Films with (10-10) faces: surface energy and work function

For 16 films with (10-10) faces, the table reports the surface energy and work function. These are calculated values: GPAW 26.7.0 was used with PBEsol throughout.

| crystal | crystal structure | film | surface energy (J/m²) | work function (eV) |
|---|---|---|---|---|
| V2C(10-10) | CdI2 type | 7.5 Å | 3.58 | 3.32 |
| TaNb2C3(10-10) | P-3m1 | 8.2 Å | 3.52 | 4.13 |
| FeCo(10-10) | R-3m | 5.0 Å | 2.85 | 4.64 |
| TaN(10-10) | NiAs type | 7.5 Å | 2.50 | 4.40 |
| AlIr2Si2(10-10) | P-3m1 | 3.6 Å | 2.21 | 4.96 |
| Pd(10-10) | P6_3/mmc | 9.5 Å | 1.76 | 5.31 |
| HfSi(10-10) | NiAs type | 12.8 Å | 1.51 | 4.52 |
| AlCu(10-10) | R-3m | 5.6 Å | 1.24 | 4.44 |
| Al2PN(10-10) | R-3m | 5.4 Å | 0.94 | 4.68 |
| PdPt2Sn6(10-10) | P-3m1 | 7.9 Å | 0.93 | 4.45 |
| CoTe(10-10) | NiAs type | 10.0 Å | 0.72 | 4.62 |
| Li6ZnAg(10-10) | R-3m | 6.5 Å | 0.71 | 2.90 |
| Mg(10-10) | hcp | 11.0 Å | 0.67 | 3.66 |
| NiTe2(10-10) | CdI2 type | 16.6 Å | 0.63 | 4.78 |
| PdTe(10-10) | NiAs type | 14.4 Å | 0.57 | 4.81 |
| Cd(10-10) | hcp | 15.2 Å | 0.56 | 4.12 |

Comparing the surface energy with the work function across the table, no clear pattern appears. The surface energy hardly separates CoTe(10-10) (0.72 J/m²) from Li6ZnAg(10-10) (0.71 J/m²), whereas the work function does: 4.62 eV for CoTe(10-10) and 2.90 eV for Li6ZnAg(10-10).